The formation energy and volume per atom below were calculated for 14 crystals that contain silicon with PBE, using Quantum ESPRESSO.

```
crystal,formation energy (eV/atom),volume per atom (Å³)
SiGe3 (P3m1),0.0325,22.9
Si5GeC4 (I-4),0.0296,12.2
SiGe3 (P-4m2),0.0165,22.8
Ni2SiGe (P4/mmm),-0.1277,12.3
Ru7Si4 (P-6m2),-0.1954,14.3
NiSi2 (fluorite),-0.3367,13.5
Nb6Si2CN3 (Amm2),-0.3881,13.2
Ni3RuSi4 (R3),-0.5029,11.9
Ni3PtSi4 (Pm),-0.5284,13.0
LaAlAu3Si (P2/m),-0.5535,19.9
HfSi2GeO8 (I-4m2),-2.4550,10.4
TiSiO4 (Cmmm),-2.7601,9.4
Sc2ZrSiO7 (Cmc2_1),-3.0530,11.5
Sc2Si2O7 (C2/m),-3.1654,11.8
```

Of all entries, SiGe3 (P3m1) has the largest volume per atom (22.9 Å³) and TiSiO4 the smallest (9.4 Å³). The formation energy is mostly higher where the volume per atom is larger. LaAlAu3Si and Si5GeC4 break the pattern. The volume per atom of LaAlAu3Si is larger (19.9 Å³ against 12.2 Å³), but its formation energy is lower (-0.5535 eV/atom against 0.0296 eV/atom). Volume per atom barely separates Ni3RuSi4 from Sc2Si2O7 (11.9 Å³, 11.8 Å³). Formation energy does: -0.5029 eV/atom against -3.1654 eV/atom.

Such calculations say nothing about whether every one of these crystals can be made, and some have been described only on paper.